Calculated mean nearest-neighbour distance and minimum direct gap for films that contain zinc

In this exercise we look at 11 films that contain zinc. Their mean nearest-neighbour distance and minimum direct gap were calculated with PBEsol, using Quantum ESPRESSO 7.5, and are listed in the table.

| crystal | crystal structure | film | mean nearest-neighbour distance (Å) | minimum direct gap (eV) |
|---|---|---|---|---|
| MgZn2Cd2Te5(010) | Imm2 | 4.5 Å | 2.64 | 2.1 |
| ZnCd2Te3(110) | Cmc2_1 | 4.4 Å | 2.63 | 2.5 |
| Zn2Cd2Te3Se(11-20) | – | 9 Å, Se at the surface | 2.56 | 1.4 |
| ZnS(110) | zinc blende | 5.7 Å | 2.27 | 2.5 |
| ZnHgSe2(11-20) | P3m1 | 8.3 Å | 2.45 | 1.2 |
| CaZnF4(010) | Cmmm | 3.5 Å | 2.09 | 3.6 |
| ZnTe(10-10) | P6_422 | 9.9 Å | 2.60 | 0.9 |
| ZnGeO3(11-20) | R3c | 10.1 Å | 1.85 | 1.2 |
| ZnGeN2(010) | P2_1/c | 12.7 Å | 1.87 | 1.5 |
| Zn2TeSe(11-20) | R3m | 6.2 Å | 2.45 | 1.8 |
| MgZn3HgS5(11-20) | R3m | 7.8 Å | 2.31 | 1.9 |

In this table, no clear link between the mean nearest-neighbour distance and the minimum direct gap can be seen. ZnCd2Te3(110) and ZnTe(10-10) have nearly the same mean nearest-neighbour distance (2.63 Å and 2.60 Å), but clearly different values of minimum direct gap: 2.5 eV and 0.9 eV. At the top of the range of mean nearest-neighbour distance is MgZn2Cd2Te5(010) with 2.64 Å. At the bottom is ZnGeO3(11-20) with 1.85 Å.